Using GPAW at the PBEsol level, I obtained the band gaps of 13 crystals of space group P-43m, as listed below. I took the crystal structures from earlier relaxations with r2SCAN. I did not calculate the mean atomic mass. It is fixed by the chemical formula alone.

```
crystal,band gap (eV),mean atomic mass (u)
CuBC4N4,3.4,17.84
Mg3ZnO4,2.6,25.29
Si3P4,0.3,29.74
BeCu3S4,0.0,40.99
VCu3S4,1.0,46.23
Ge3P4,0.2,48.83
Y2Mg3As4,1.2,61.16
Si5Sn3,0.4,62.07
Sn3P4,0.9,68.58
Mg3BeTe4,2.2,74.04
Cd4SeS3,0.8,78.10
Zn3BeTe4,1.7,89.44
Ge5Sn3,0.0,89.91
```

No clear tendency links the band gap to the mean atomic mass among these crystals.